Table of lattice parameter a, Debye temperature and bulk modulus, crystals with the cubic Laves structure

Set: 13 crystals with the cubic Laves structure. Quantities: lattice parameter a, Debye temperature and bulk modulus. Source: SevenNet-0 calculations in SevenNet. The column of mean atomic mass needs no calculation. The formula fixes it.

```
crystal  a (Å)  mean atomic mass (u)  elastic Debye temperature (K)  bulk modulus (GPa)
KPb2      9.61                   151                            113                21.3
NaBi2     9.40                   147                             83                26.2
KSn2      9.22                    92                            160                30.8
LaAl2     8.14                    64                            211                65.6
KP2       7.72                    34                            379                89.1
ScAl2     7.59                    33                            416                90.3
ZrZn2     7.41                    74                            260               112.0
MgZn2     7.40                    52                            190                55.5
HfZn2     7.36                   103                            221               115.5
ZrFe2     7.05                    68                            362               147.1
ZrMn2     7.03                    67                            206               173.0
ZrCo2     6.93                    70                            324               166.8
TaFe2     6.79                    98                            280               158.2
```

A larger lattice parameter a usually goes with a lower bulk modulus in this table. KP2 goes against this. Its lattice parameter a is larger than that of MgZn2 (7.72 Å against 7.40 Å). Yet its bulk modulus is higher (89.1 GPa against 55.5 GPa).

ZrMn2 and TaFe2 are another exception. ZrMn2 has the larger lattice parameter a, 7.03 Å against 6.79 Å. Yet its bulk modulus is higher, 173.0 GPa against 158.2 GPa. The bulk modulus is highest for ZrMn2 and lowest for KPb2. The two values are 173.0 GPa and 21.3 GPa. Mean bulk modulus: 149.7 GPa for the 4 crystals that contain zirconium, 72.5 GPa for the others.